### A table of densities of states near the Fermi level for crystals of three elements

This table gives calculated densities of states near the Fermi level for 7 crystals of three elements. The calculations used r2SCAN+D4 and were run in VASP 6.6.1. Relaxation of the structures was done separately, with r2SCAN. The mean atomic mass comes straight from the formula, not from the calculations.

| crystal | structure | mean atomic mass (u) | DOS within 0.2 eV of the Fermi level (states/eV per atom) |
|---|---|---|---|
| Ag2AuBi2 | Cmce | 166.1 | 0.42 |
| GaInSb2 | C222 | 107.0 | 0.37 |
| LaCuO3 | R-3c | 50.1 | 0.26 |
| Cu3AsS4 | P-43m | 49.2 | 0.27 |
| CaBAs | C2/m | 41.9 | 0.71 |
| Na2BrN | P-6m2 | 35.0 | 0.31 |
| Na2NCl | P-6m2 | 23.9 | 0.29 |

The density of states near the Fermi level and the mean atomic mass show no clear relation in this table. The range of density of states near the Fermi level runs from 0.26 states/eV per atom for LaCuO3 up to 0.71 states/eV per atom for CaBAs.